Calculations with PBE in VASP 6.6.1 gave the band gap, ionisation energy and electron affinity of 10 films that contain aluminium shown in the table.

```
crystal            crystal structure                   film  band gap (eV)  ionisation energy (eV)  electron affinity (eV)
Al4BiSbAs2(11-20)                R3m                 10.7 Å            0.4                     4.7                   4.311
AlBN2(11-20)                       –  9 Å, N at the surface            2.5                     5.0                   2.568
Al2Ga2InAs5(010)                  Cm                  8.2 Å            1.2                     5.1                   3.953
Sc3AlN4(010)                    C2/m                  7.8 Å            0.6                     3.5                   2.833
AlGaS3(001)                     C2/m                 13.8 Å            1.4                     6.5                   5.080
AlAs(110)                zinc blende                  6.0 Å            0.3                     5.4                   5.021
Al2GaIn2P5(11-20)                R3m                  6.0 Å            0.7                     5.5                   4.791
Al2GaAs3(010)                   Imm2                 18.3 Å            1.0                     5.1                   4.154
GaAl3N4(11-20)                  P3m1                  6.3 Å            2.4                     5.8                   3.389
Sc2AlIn2N5(010)                 Imm2                  6.8 Å            1.2                     4.1                   2.919
```

In most cases, the larger the electron affinity, the higher the ionisation energy. One exception: electron affinity is 4.311 eV for Al4BiSbAs2(11-20) and 3.389 eV for GaAl3N4(11-20), while ionisation energy is 4.7 eV for Al4BiSbAs2(11-20) and 5.8 eV for GaAl3N4(11-20), so the ionisation energy of Al4BiSbAs2(11-20) is lower despite its larger electron affinity.